The table below lists the lattice parameter a and density I have calculated so far for 16 crystals with the zinc-blende structure, using RPBE+D3(BJ) in VASP. Mean atomic masses follow from the formulas alone. They are not output of the calculations.

```
crystal	a (Å)	mean atomic mass (u)	density (g/cm³)
AlN	4.274	20	3.49
BP	4.389	21	3.28
GaN	4.423	42	6.42
MgO	4.451	20	3.04
BAs	4.627	43	5.75
ZnS	5.257	49	4.46
GaP	5.294	50	4.51
MgS	5.480	28	2.27
GaAs	5.500	72	5.78
AlAs	5.505	51	4.06
ZnSe	5.509	72	5.73
InP	5.711	73	5.20
CdS	5.725	72	5.11
CuI	5.740	95	6.69
GaSb	5.900	96	6.19
InAs	5.907	95	6.12
```

Broadly, a crystal with a higher mean atomic mass also has a larger lattice parameter a in these results. The trend does not hold for BAs and MgS. Although the mean atomic mass of BAs is higher (43 u compared with 28 u), its lattice parameter a of 4.627 Å is smaller than the 5.480 Å of MgS. For the series GaN 4.423 Å, GaP 5.294 Å, GaAs 5.500 Å, GaSb 5.900 Å, in which a single element moves down its group, each step gives a larger value of lattice parameter a. Among these results, AlN has the smallest lattice parameter a (4.274 Å) and InAs the largest lattice parameter a (5.907 Å).